Here we list 6 films that contain potassium together with their band gap, surface energy and mean nearest-neighbour distance. The values are results of PBE calculations that we run in CP2K 2026.2.

| crystal | crystal structure | film | band gap (eV) | surface energy (J/m²) | mean nearest-neighbour distance (Å) |
|---|---|---|---|---|---|
| K2PtBr6(111) | Fm-3m | 18.3 Å | 1.264 | 0.06 | 2.7502 |
| K2WCl6(111) | Fm-3m | 5.8 Å | 0.000 | 0.07 | 2.5881 |
| KSn2AsBr2(11-20) | P-6m2 | 4.2 Å | 1.228 | 0.17 | 2.9252 |
| KLuF4(11-20) | R-3m | 5.9 Å | 5.828 | 0.27 | 2.2183 |
| K5Br2Cl3(100) | C2/m | 6.6 Å | 3.080 | 0.39 | 2.9951 |
| KYC4(010) | C2/m | 3.9 Å | 3.105 | 0.46 | 1.7415 |

Crystals with a larger band gap mostly have a higher surface energy as well. The tendency does not hold for K2PtBr6(111) and K2WCl6(111). With 1.264 eV against 0.000 eV, K2PtBr6(111) has the larger band gap, yet its surface energy (0.06 J/m²) is lower than that of K2WCl6(111) (0.07 J/m²).